Mean nearest-neighbour distance and band gap of crystals with the antifluorite structure

Calculated values (HSE06, the unnamed code) of the mean nearest-neighbour distance and band gap for 8 crystals with the antifluorite structure follow. The mean atomic mass column follows directly from each formula.

| crystal | mean nearest-neighbour distance (Å) | mean atomic mass (u) | band gap (eV) |
|---|---|---|---|
| Co2B | 2.11 | 43 | 0.00 |
| Cu2O | 2.22 | 48 | 0.00 |
| Zn2Ge | 2.61 | 68 | 0.00 |
| Sn2C | 2.72 | 83 | 0.00 |
| Ca2C | 2.72 | 31 | 0.83 |
| Mg2C | 2.34 | 20 | 1.40 |
| Be2C | 1.86 | 10 | 1.92 |
| K2O | 2.77 | 31 | 3.09 |

The series Be2C 1.92 eV, Mg2C 1.40 eV, Ca2C 0.83 eV changes one element down a group, and each step gives a fall in band gap. Crystals with a larger band gap mostly have a lower mean atomic mass. An exception: K2O, with band gap 3.09 eV, has a mean atomic mass of 31 u, while Mg2C, with band gap 1.40 eV, has 20 u. So K2O has the larger band gap, but its mean atomic mass is higher.